# Computed elastic constant C11, elastic constant C44, Fermi velocity and volume per atom of crystals that contain zinc

Below are elastic constant C11, elastic constant C44, Fermi velocity and volume per atom of 7 crystals that contain zinc. They come from PBEsol calculations run in CP2K 2026.2.

```json
[
  {"crystal": "ZnCu", "structure": "CsCl type", "C11 (GPa)": 142, "C44 (GPa)": 97.53, "mean Fermi velocity (×10⁵ m/s)": 13.5, "volume per atom (Å³)": 12.423},
  {"crystal": "HfZn2Ge", "structure": "P4/mmm", "C11 (GPa)": 191, "C44 (GPa)": 56.86, "mean Fermi velocity (×10⁵ m/s)": 7.3, "volume per atom (Å³)": 16.114},
  {"crystal": "LiZn", "structure": "CsCl type", "C11 (GPa)": 45, "C44 (GPa)": 51.27, "mean Fermi velocity (×10⁵ m/s)": 10.7, "volume per atom (Å³)": 13.961},
  {"crystal": "HfZn2Ga", "structure": "P4/mmm", "C11 (GPa)": 203, "C44 (GPa)": 79.08, "mean Fermi velocity (×10⁵ m/s)": 7.4, "volume per atom (Å³)": 15.821},
  {"crystal": "Zn2Pt", "structure": "antifluorite", "C11 (GPa)": 136, "C44 (GPa)": 27.90, "mean Fermi velocity (×10⁵ m/s)": 10.3, "volume per atom (Å³)": 16.992},
  {"crystal": "ZnNi2Ge", "structure": "Heusler", "C11 (GPa)": 176, "C44 (GPa)": 78.74, "mean Fermi velocity (×10⁵ m/s)": 6.2, "volume per atom (Å³)": 11.976},
  {"crystal": "ZnIn", "structure": "CsCl type", "C11 (GPa)": 48, "C44 (GPa)": 2.50, "mean Fermi velocity (×10⁵ m/s)": 15.4, "volume per atom (Å³)": 20.534}
]
```

Sorting by the Fermi velocity roughly sorts the crystals by the elastic constant C11 in reverse. One exception involves HfZn2Ga and ZnNi2Ge. Of the two, HfZn2Ga has the higher Fermi velocity, 7.4 ×10⁵ m/s to 6.2 ×10⁵ m/s. Its elastic constant C11, at 203 GPa, is higher than the 176 GPa of ZnNi2Ge. The highest elastic constant C11 belongs to HfZn2Ga. The lowest belongs to LiZn.